For 13 crystals that contain boron, the mean nearest-neighbour distance and density given below were calculated with PBE+D4 using CP2K 2026.2. The mean atomic mass is determined by the formula and is independent of the calculations.

| crystal | structure | mean nearest-neighbour distance (Å) | mean atomic mass (u) | density (g/cm³) |
|---|---|---|---|---|
| AlB3N4 | Imm2 | 1.499 | 14 | 2.46 |
| B3PN2 | Amm2 | 1.564 | 15 | 2.32 |
| MgB2 | P6/mmm | 2.005 | 15 | 2.69 |
| AlBN2 | Amm2 | 1.559 | 16 | 2.46 |
| AlBP2 | Amm2 | 1.989 | 25 | 2.26 |
| AlBP2 | P-6m2 | 2.094 | 25 | 2.16 |
| GaBPN | P-6m2 | 1.848 | 31 | 3.58 |
| AlB2SbN2 | Cm | 1.682 | 33 | 3.85 |
| B4SbAsP2 | R3m | 1.997 | 38 | 4.64 |
| AlB3As4 | Pmm2 | 2.011 | 45 | 3.88 |
| AlBAs2 | P-3m1 | 2.171 | 47 | 4.46 |
| AlBAs2 | P-4m2 | 2.212 | 47 | 4.34 |
| In2B5Sb5P2 | Cm | 2.200 | 68 | 6.00 |

Of all entries, the highest density belongs to In2B5Sb5P2 (6.00 g/cm³) and the lowest density to AlBP2 (P-6m2) (2.16 g/cm³). On the whole, the mean atomic mass increases with the density, though the trend admits exceptions.

AlB3N4 has a higher density than AlBP2 (P-6m2) (2.46 g/cm³ against 2.16 g/cm³), yet its mean atomic mass is lower, at 14 u against 25 u. AlBP2 (P-6m2) is less dense than AlB3N4 despite its heavier atoms. Each atom occupies more space, 19.2 Å³ compared with 9.7 Å³, and this accounts for the difference. Likewise, MgB2 and AlBP2 (Amm2) do not follow the pattern. With 2.69 g/cm³, MgB2 has the higher density of the two, compared with 2.26 g/cm³ for AlBP2 (Amm2), yet the mean atomic mass of MgB2 (15 u) is lower than that of AlBP2 (Amm2) (25 u). Although its atoms are heavier, AlBP2 (Amm2) is the less dense of the two because they take up more room, with a volume per atom of 18.4 Å³ against 9.4 Å³ for MgB2. A mean density of 4.83 g/cm³ applies to the 3 crystals that contain antimony, while the rest average 3.06 g/cm³.